We now look at 9 crystals of space group P4/nbm. Their lattice parameter a, density and formation energy, as given below, come from PBEsol calculations carried out in the unnamed code. The mean atomic mass is simply worked out from the formula, so it is not a result of the calculations.

| crystal | a (Å) | density (g/cm³) | mean atomic mass (u) | formation energy (eV/atom) |
|---|---|---|---|---|
| CsErSe4 | 6.13 | 6.050 | 102.68 | -1.154 |
| LaAl2BiO6 | 5.32 | 7.703 | 49.78 | -2.768 |
| LaLuAl2O6 | 5.25 | 7.457 | 46.38 | -3.330 |
| SrAlGaS4 | 7.36 | 3.238 | 44.65 | -1.342 |
| SrCaRu2O6 | 5.42 | 6.117 | 42.58 | -1.861 |
| YNbO4 | 5.32 | 5.704 | 40.97 | -3.237 |
| VSbO4 | 5.42 | 5.596 | 39.45 | -1.866 |
| LaScAl2O6 | 5.23 | 5.471 | 33.38 | -3.249 |
| ZrSiO4 | 5.07 | 5.250 | 30.55 | -3.115 |

For the lattice parameter a, the two extremes are SrAlGaS4, at 7.36 Å, and ZrSiO4, at 5.07 Å. Crystals with a larger lattice parameter a mostly have a higher formation energy as well, although this is a tendency rather than a strict rule. An exception appears with LaLuAl2O6 and ZrSiO4. The formation energy of LaLuAl2O6 is lower (-3.330 eV/atom, against -3.115 eV/atom for ZrSiO4), even though LaLuAl2O6 has the larger lattice parameter a (5.25 Å, against 5.07 Å). We should keep in mind that these results do not show whether each crystal can be made. Some are known only from calculations.